The entries in the table are the volumes per atom of 14 crystals of space group Pmm2, computed with PBEsol in GPAW. The mean atomic mass is simply obtained from the formula, whereas the other values come from the calculations.

| crystal | volume per atom (Å³) | mean atomic mass (u) |
|---|---|---|
| Hg8Te7Se | 33.8 | 161 |
| Cd4Te2SeS | 29.9 | 102 |
| Ag5Bi3Sb4 | 24.2 | 138 |
| Ti2GaTlS6 | 22.7 | 56 |
| Cd3Pt3Pb2 | 20.1 | 167 |
| In2Au4PdSn | 19.5 | 155 |
| CuAg5Sn2 | 17.5 | 105 |
| ScAlTe2H2 | 16.8 | 55 |
| ZrTiNb2Si4 | 15.7 | 55 |
| Ti2Al5W | 15.4 | 52 |
| GaB5As6 | 14.9 | 48 |
| TaNb2SbC2S2 | 14.8 | 72 |
| Ni2WMo | 12.8 | 99 |
| Ge5C7 | 11.0 | 37 |

Crystals with a higher mean atomic mass tend to have a larger volume per atom as well, although the trend is not without exceptions. Ni2WMo and ScAlTe2H2 go against this trend. Ni2WMo has the higher mean atomic mass of the two (99 u against 55 u), yet its volume per atom, 12.8 Å³, is smaller than that of ScAlTe2H2, 16.8 Å³. One more exception involves Cd3Pt3Pb2 and Cd4Te2SeS. If we compare the two, the mean atomic mass of Cd3Pt3Pb2 is higher, 167 u against 102 u. Its volume per atom, however, is smaller: 20.1 Å³ for Cd3Pt3Pb2 and 29.9 Å³ for Cd4Te2SeS.